## Calculated ionisation energy, minimum direct gap and electron affinity for films with (11-20) faces

Calculations with WC in SIESTA were carried out for 10 films with (11-20) faces, and the resulting ionisation energy, minimum direct gap and electron affinity are tabulated below. Prior to these calculations, the structures had been relaxed with PBE.

```json
[
  {"crystal": "AlInCdO4(11-20)", "crystal structure": "R3m", "film": "6.7 Å", "ionisation energy (eV)": 6.1, "minimum direct gap (eV)": 1.25, "electron affinity (eV)": 4.88},
  {"crystal": "HgSnCO(11-20)", "crystal structure": "R3m", "film": "14.5 Å", "ionisation energy (eV)": 5.0, "minimum direct gap (eV)": 0.24, "electron affinity (eV)": 4.76},
  {"crystal": "Li2TaNbO6(11-20)", "crystal structure": "R-3", "film": "7.8 Å", "ionisation energy (eV)": 6.9, "minimum direct gap (eV)": 2.62, "electron affinity (eV)": 4.27},
  {"crystal": "GaAlP2(11-20)", "crystal structure": "R3m", "film": "7.8 Å", "ionisation energy (eV)": 5.4, "minimum direct gap (eV)": 1.68, "electron affinity (eV)": 4.15},
  {"crystal": "GaAlAs2(11-20)", "crystal structure": "R3m", "film": "12.2 Å", "ionisation energy (eV)": 5.1, "minimum direct gap (eV)": 1.19, "electron affinity (eV)": 4.09},
  {"crystal": "AlInBAs3(11-20)", "crystal structure": "P3m1", "film": "3.9 Å", "ionisation energy (eV)": 5.3, "minimum direct gap (eV)": 1.47, "electron affinity (eV)": 3.87},
  {"crystal": "ZnCdTe2(11-20)", "crystal structure": "P3m1", "film": "11.3 Å", "ionisation energy (eV)": 5.4, "minimum direct gap (eV)": 1.61, "electron affinity (eV)": 3.75},
  {"crystal": "MgZnCdTe3(11-20)", "crystal structure": "P3m1", "film": "9.1 Å", "ionisation energy (eV)": 5.5, "minimum direct gap (eV)": 1.92, "electron affinity (eV)": 3.61},
  {"crystal": "Zn5Te3Se2(11-20)", "crystal structure": "R3m", "film": "6.4 Å", "ionisation energy (eV)": 5.4, "minimum direct gap (eV)": 2.01, "electron affinity (eV)": 3.40},
  {"crystal": "Ca2ClF3(11-20)", "crystal structure": "R3m", "film": "7.8 Å", "ionisation energy (eV)": 6.3, "minimum direct gap (eV)": 5.53, "electron affinity (eV)": 0.75}
]
```

The minimum direct gap mostly increases along with the ionisation energy. AlInCdO4(11-20) does not follow this tendency. Compared with GaAlP2(11-20), it has the higher ionisation energy (6.1 eV against 5.4 eV), but the smaller minimum direct gap (1.25 eV against 1.68 eV). Among the crystals listed, the minimum direct gap is largest for Ca2ClF3(11-20) at 5.53 eV and smallest for HgSnCO(11-20) at 0.24 eV.